Worked example with crystals that contain oxygen: net spin moment per atom, band gap, transverse speed of sound and elastic constant C12

Below you will find 6 crystals that contain oxygen. Their net spin moment per atom, band gap, transverse speed of sound and elastic constant C12 were calculated with r2SCAN, and VASP 6.6.1 was the program used.

| crystal | structure | net moment per atom (μB) | band gap (eV) | transverse speed of sound (km/s) | C12 (GPa) |
|---|---|---|---|---|---|
| EuO | rock salt | 3.485 | 0.0 | 2.69 | 54.0 |
| Sr2YFeO6 | Fm-3m | 0.300 | 0.7 | 3.66 | 82.7 |
| Ba2MnTeO6 | Fm-3m | 0.500 | 0.7 | 3.23 | 96.8 |
| SrNi2O6 | P-31m | 0.222 | 0.0 | 2.90 | 108.0 |
| BaRuO3 | cubic perovskite | 0.452 | 0.0 | 3.60 | 108.9 |
| Ba2NiWO6 | Fm-3m | 0.200 | 2.5 | 3.03 | 113.1 |

The highest elastic constant C12 belongs to Ba2NiWO6, at 113.1 GPa. At the other end sits EuO, whose elastic constant C12 of 54.0 GPa is the lowest in the table. As a general pattern, the net spin moment per atom tends to be smaller where the elastic constant C12 is higher. Some crystals may not follow it. Looking closely, Ba2MnTeO6 and Sr2YFeO6 do not fit the pattern. The elastic constant C12 is 96.8 GPa for Ba2MnTeO6 and 82.7 GPa for Sr2YFeO6, while the net spin moment per atom is 0.500 μB for Ba2MnTeO6 and 0.300 μB for Sr2YFeO6, so the net spin moment per atom of Ba2MnTeO6 is larger. Splitting the table into two groups helps. Those that contain barium, 3 crystals in all, average 106.3 GPa in elastic constant C12, compared with 81.6 GPa for the rest.